### Debye temperature, mean nearest-neighbour distance and elastic constant C12 of crystals that contain ruthenium

Using the unnamed code and r2SCAN, the Debye temperature, mean nearest-neighbour distance and elastic constant C12 were calculated for 9 crystals that contain ruthenium, as listed in the table below.

```
crystal      structure  elastic Debye temperature (K)  mean nearest-neighbour distance (Å)  C12 (GPa)
Sr3Ti2RuO9       P-3m1                            637                               2.1138      119.0
Ba2AlRuO6        Fm-3m                            560                               2.1314      128.6
Al3CoNiRu         P4mm                            606                               2.4964      130.8
Al4Ni3Ru        P4/mmm                            570                               2.4986      132.7
Al4Co2RhRu      I4/mmm                            617                               2.5040      104.7
RuSi         CsCl type                            531                               2.5221      149.2
Al6Ni3PtRu2     P4/mmm                            497                               2.5271      154.2
PtRhRu2           P4mm                            466                               2.6563      113.7
GaAgPtRu         F-43m                            260                               2.6851      180.4
```

Looking at the mean nearest-neighbour distance, Sr3Ti2RuO9 is at the low end of the table with 2.1138 Å and GaAgPtRu at the high end with 2.6851 Å. The Debye temperature mostly falls as the mean nearest-neighbour distance rises. Al4Co2RhRu does not fit this tendency. Its mean nearest-neighbour distance is larger than that of Ba2AlRuO6 (2.5040 Å against 2.1314 Å), yet its Debye temperature is higher (617 K against 560 K).

Not every crystal here has necessarily been made. Calculations like these cannot tell which ones can be, and some exist only on paper.